For 7 crystals of four elements, the net spin moments per atom were calculated with HSEsol, using the unnamed code. The table collects the results. The crystal structures had been relaxed with PBEsol before these calculations. The mean atomic mass is not a calculated result. It follows directly from the formula.

| crystal | structure | mean atomic mass (u) | net moment per atom (μB) |
|---|---|---|---|
| ScAl2RuO6 | R3 | 29.6 | 0.100 |
| Fe4TeSO12 | Cmmm | 31.9 | 0.556 |
| RbAlCuN2 | P-4m2 | 40.8 | 0.200 |
| Ba2Mn2Sb2O | P6_3/mmc | 92.0 | 1.427 |
| CaCoNiGe2 | I-4m2 | 60.6 | 0.254 |
| Ba2Mn2As2O | P6_3/mmc | 78.6 | 1.429 |
| Ba2Mn2Bi2O | P6_3/mmc | 116.9 | 1.427 |

Crystals with a higher mean atomic mass mostly have a larger net spin moment per atom as well. The tendency does not hold for Ba2Mn2Bi2O and Ba2Mn2As2O. The mean atomic mass of Ba2Mn2Bi2O is higher (116.9 u against 78.6 u), but its net spin moment per atom is smaller (1.427 μB against 1.429 μB). Of all entries, Ba2Mn2As2O shows the largest net spin moment per atom and ScAl2RuO6 the smallest net spin moment per atom.